Crystals of space group Amm2 that contain molybdenum, lattice parameter c and volume per atom from calculation

Table contents: lattice parameter c and volume per atom of 7 crystals of space group Amm2 that contain molybdenum, from EAM calculations performed with LAMMPS 22 Jul 2025.

| crystal | c (Å) | volume per atom (Å³) |
|---|---|---|
| Ta3WMo2 | 13.69 | 16.72 |
| Ta2WMo3 | 13.59 | 16.37 |
| TaWMo | 13.59 | 16.42 |
| TaW3Mo2 | 13.51 | 16.11 |
| TiTaMo4 | 13.56 | 16.22 |
| Ta2Co3Mo3 | 9.82 | 14.65 |
| WMo | 13.42 | 15.83 |

A larger lattice parameter c is mostly accompanied by a larger volume per atom. The volume per atom of Ta3WMo2, 16.72 Å³, is the maximum of the set. The minimum, 14.65 Å³, belongs to Ta2Co3Mo3.